The table lists the band gap, electron affinity and ionisation energy of 9 films that contain gallium. All values were calculated with HSE06@PBE in GPAW 26.7.0. Relaxation of the structures was done earlier, with PBEsol.

| crystal | crystal structure | film | band gap (eV) | electron affinity (eV) | ionisation energy (eV) |
|---|---|---|---|---|---|
| AlGaO3(0001) | R-3 | 8.8 Å | 5.52 | 2.44 | 8.0 |
| AlGa2P3(11-20) | P3m1 | 3.9 Å | 2.70 | 3.49 | 6.2 |
| GaAgTeSe(010) | Cc | 12.9 Å | 1.87 | 3.95 | 5.8 |
| Ga2AsP(100) | Pmn2_1 | 3.9 Å | 2.38 | 3.43 | 5.8 |
| Ga3AsP2(110) | Cmc2_1 | 7.6 Å | 2.33 | 3.46 | 5.8 |
| GaInP2(110) | I-42d | 8.0 Å | 1.94 | 3.75 | 5.7 |
| GaInAsP(11-20) | – | 8 Å, As at the surface | 2.06 | 3.50 | 5.6 |
| AlGa2As2P(010) | Imm2 | 17.8 Å | 1.49 | 4.03 | 5.5 |
| Ga5Sb2As3(110) | – | 10 Å, Sb at the surface | 0.90 | 3.86 | 4.8 |

The electron affinity is largest for AlGa2As2P(010) (4.03 eV) and smallest for AlGaO3(0001) (2.44 eV). Crystals with a larger band gap mostly have a smaller electron affinity. Compare AlGa2P3(11-20) and Ga2AsP(100). AlGa2P3(11-20) has a larger band gap, 2.70 eV against 2.38 eV. Yet its electron affinity is larger, 3.49 eV against 3.43 eV.